**Computed effective electron mass and volume per atom across crystals of four elements**

This table holds calculated effective electron mass and volume per atom for 8 crystals of four elements. The method was r2SCAN, and the program was the unnamed code.

```
crystal             electron mass (mₑ)  volume per atom (Å³)
ScGaB2O6 (R-3)                    1.89                   9.3
ScInB2O6 (R-3)                    0.68                  10.2
YScNb2O8 (I-4)                    3.25                  11.6
TaNbAg2O6 (R3)                    0.77                  12.2
BaTi2PbO6 (Pmm2)                  0.87                  12.8
Cd2BiSbO6 (R3)                    0.74                  13.7
La2ScInO6 (P2_1/c)                0.62                  13.7
Na2BiSbO4 (C2)                    0.40                  15.4
```

Top of the range in volume per atom: Na2BiSbO4, 15.4 Å³. Bottom: ScGaB2O6, 9.3 Å³. In most cases, where the effective electron mass is larger, the volume per atom is smaller.

BaTi2PbO6 goes against this. Its effective electron mass is larger than that of ScInB2O6 (0.87 mₑ against 0.68 mₑ). Yet its volume per atom is larger (12.8 Å³ against 10.2 Å³). Split the table by whether the crystals contain scandium. The 4 that do have a mean volume per atom of 11.2 Å³. The others have 13.5 Å³.